For 8 crystals of space group P-1 that contain oxygen, the table lists band gaps. These are calculated values, obtained with PBE0@PBE in GPAW 26.7.0. Bear in mind that the structures were relaxed with a different method, r2SCAN, before these runs. The mean atomic mass follows from the formula alone and needs no calculation of this kind.

\begin{tabular}{lrr}
\hline
crystal & mean atomic mass (u) & band gap (eV) \\
\hline
Zr7As4O8 & 56 & 1.63 \\
Zr7P4O8 & 47 & 2.01 \\
HfSiGePbO8 & 51 & 3.57 \\
SiGe2SnO8 & 35 & 4.52 \\
Zr7N4O8 & 43 & 4.82 \\
Si2GeSnO8 & 31 & 5.26 \\
Li4SeSO8 & 19 & 7.46 \\
Al2SiO5 & 20 & 8.48 \\
\hline
\end{tabular}

Broadly, the larger the band gap, the lower the mean atomic mass, though the rule is not strict. HfSiGePbO8 has a larger band gap than Zr7P4O8 (3.57 eV against 2.01 eV), but its mean atomic mass, 51 u, is higher than that of Zr7P4O8, 47 u.